Calculated band gap and lattice parameter c for crystals of space group Fmm2 that contain cadmium

Each row of the table is one of 6 crystals of space group Fmm2 that contain cadmium. The columns hold band gap and lattice parameter c. These were obtained from calculations with PBEsol in VASP. These calculations do not show whether all of the crystals can be made. Some of them exist only on paper.

```
crystal       band gap (eV)  c (Å)
LuVCd                   0.0  10.24
Al3CdPd2                0.0   8.41
Zn2Cd2TeSeS2            0.7  11.76
Zn2Cd2Se3S              0.8  11.71
Zn2Cd2SeS3              1.2  11.44
Mg2Cd2Te3Se             1.3  12.62
```

The band gap and the lattice parameter c mostly rise together. Where the band gap is larger, the lattice parameter c is usually larger too. Zn2Cd2SeS3 and Zn2Cd2TeSeS2 are an example of an exception. Although the band gap of Zn2Cd2SeS3 is larger, at 1.2 eV against 0.7 eV, its lattice parameter c is smaller, at 11.44 Å against 11.76 Å.